For 9 crystals that contain titanium we computed the maximum zone-centre phonon frequency without LO shift, elastic constant C12 and elastic constant C13 with SevenNet-l3i5 in SevenNet, and the results are collected in the table. We list the mean atomic mass as well, but it is fixed by the formula and not computed in these runs.

| crystal | structure | max. phonon at Γ, no LO shift (cm⁻¹) | C12 (GPa) | C13 (GPa) | mean atomic mass (u) |
|---|---|---|---|---|---|
| Ti3Mn3Sn2 | P-6m2 | 240.6 | 68 | 74 | 68.23 |
| Ti2Se2O | P-6m2 | 407.4 | 99 | 27 | 53.94 |
| BaCaTi2O6 | P4mm | 823.2 | 113 | 72 | 36.91 |
| TiSnN2 | R-3m | 508.5 | 115 | 79 | 48.65 |
| Hf2TiNb2C5 | R3m | 656.5 | 143 | 161 | 65.07 |
| TiMoN | I4_1md | 572.2 | 152 | 143 | 52.61 |
| Ti3C2N | I4/mmm | 689.2 | 159 | 127 | 30.27 |
| TiTa2Co9 | P-3m1 | 273.9 | 162 | 148 | 78.35 |
| TiTaVC3 | P3m1 | 662.8 | 179 | 184 | 52.63 |

The elastic constant C13 spans the range from 27 GPa for Ti2Se2O to 184 GPa for TiTaVC3. Crystals with a higher elastic constant C12 tend to have a higher elastic constant C13 as well, though this is not a strict rule. Compare Ti3C2N with Hf2TiNb2C5. Although Ti3C2N has a higher elastic constant C12 (159 GPa versus 143 GPa), its elastic constant C13 is lower (127 GPa versus 161 GPa). The mean elastic constant C13 is 157 GPa among the 3 crystals that contain carbon and 90 GPa among the rest.